The table lists 15 point defects in crystals that contain tin with their defect formation energy and density of states near the Fermi level. All values were calculated with PBEsol in VASP 6.6.1.

| crystal | crystal structure | defect | defect formation energy (eV) | DOS within 0.4 eV of the Fermi level (states/eV per atom) |
|---|---|---|---|---|
| Zr3Sn | Fm-3m | Zr-on-Sn antisite, cell of 32 atoms | 0.31 | 1.278 |
| SnTe2 | Fd-3m | Sn-on-Te antisite, cell of 24 atoms | 0.04 | 0.516 |
| NiAg2Sn | P4/nmm | Ag vacancy (13-fold site), cell of 31 atoms | 0.61 | 0.484 |
| CaHfAg2Sn4 | P4/mmm | Ag vacancy (next to 4 Ca and 8 Sn), cell of 31 atoms | 0.30 | 0.452 |
| SnAs | rock salt | Sn-on-As antisite, cell of 32 atoms | 0.65 | 0.374 |
| Mg6SnAs | Amm2 | Mg vacancy (next to 2 As and 10 Mg), cell of 31 atoms | 0.20 | 0.362 |
| AuSn | NiAs type | Au vacancy, cell of 31 atoms | 0.63 | 0.334 |
| SiSn9 | R3m | Sn vacancy (site 7 of 9), cell of 29 atoms | 1.60 | 0.305 |
| SiGe2Sn3 | P3m1 | Ge vacancy (next to 1 Ge and 3 Sn), cell of 23 atoms | 1.27 | 0.302 |
| Ag12Sn3Sb | Pmm2 | Ag vacancy (site 5 of 8), cell of 31 atoms | 0.45 | 0.282 |
| Sn | P6_3/mmc | Sn interstitial, cell of 33 atoms | 1.00 | 0.214 |
| SiGe2Sn | P3m1 | Sn vacancy, cell of 35 atoms | 2.46 | 0.206 |
| GeSn2C | R3m | Ge vacancy, cell of 27 atoms | −0.65 | 0.195 |
| SiSn | R3m | Si-on-Sn antisite (site 3 of 5), cell of 30 atoms | 0.08 | 0.112 |
| Si2Ge3Sn | P3m1 | O interstitial, cell of 25 atoms | −2.37 | 0.080 |

Of all entries, the Sn vacancy in SiGe2Sn has the highest defect formation energy (2.46 eV). At the other end stands the O interstitial in Si2Ge3Sn, with −2.37 eV. The table gives no sign of a clear link between the density of states near the Fermi level and the defect formation energy.